For 10 crystals that contain aluminium, the mean nearest-neighbour distance and band gap have been calculated with r2SCAN+D3(BJ), using VASP 6.6.1. The results are collected in the table below.

```
crystal             mean nearest-neighbour distance (Å)  band gap (eV)
AlIn4As3P2 (R3m)                                 2.5342           0.76
NbAlAs2Cl2 (P2/m)                                2.5227           0.00
AlGa2Tl3Se3S3 (Cm)                               2.4970           0.55
AlInSbP (R3m)                                    2.4793           0.57
AlSe (P6_3mc)                                    2.4415           1.49
AlAuO2 (P4/mmm)                                  2.0039           0.00
Sc2AlB3N6 (P3m1)                                 1.7867           0.00
AlB5P3N3 (P3m1)                                  1.7293           0.00
AlB2N3 (P-6m2)                                   1.5863           0.00
AlB7N8 (Fmm2)                                    1.4713           4.29
```

Within this set of crystals, the band gap gives no reliable indication of the mean nearest-neighbour distance.